Calculated mean nearest-neighbour distance and maximum atomic spin moment of crystals of space group P-6m2 that contain bismuth

For 6 crystals of space group P-6m2 that contain bismuth, we calculated mean nearest-neighbour distance and maximum atomic spin moment with PBE, using Quantum ESPRESSO. The results are given in the following table.

| crystal | mean nearest-neighbour distance (Å) | max. spin moment of an atom (μB) |
|---|---|---|
| Cr6GaBi | 2.485 | 0.3 |
| Co4GeBi | 2.427 | 1.1 |
| InCo3AgBi | 2.626 | 1.5 |
| Mn6GaBi | 2.534 | 1.9 |
| GaFe6Bi | 2.549 | 2.5 |
| Mn2BiSb | 2.788 | 3.4 |

Among these crystals, Mn2BiSb has the largest mean nearest-neighbour distance (2.788 Å), while Co4GeBi has the smallest (2.427 Å). There is a general tendency for the maximum atomic spin moment to be larger in crystals whose mean nearest-neighbour distance is larger. Not every pair follows the rule. For Cr6GaBi the mean nearest-neighbour distance is 2.485 Å and for Co4GeBi it is 2.427 Å, yet the maximum atomic spin moment of Cr6GaBi (0.3 μB) is smaller than that of Co4GeBi (1.1 μB).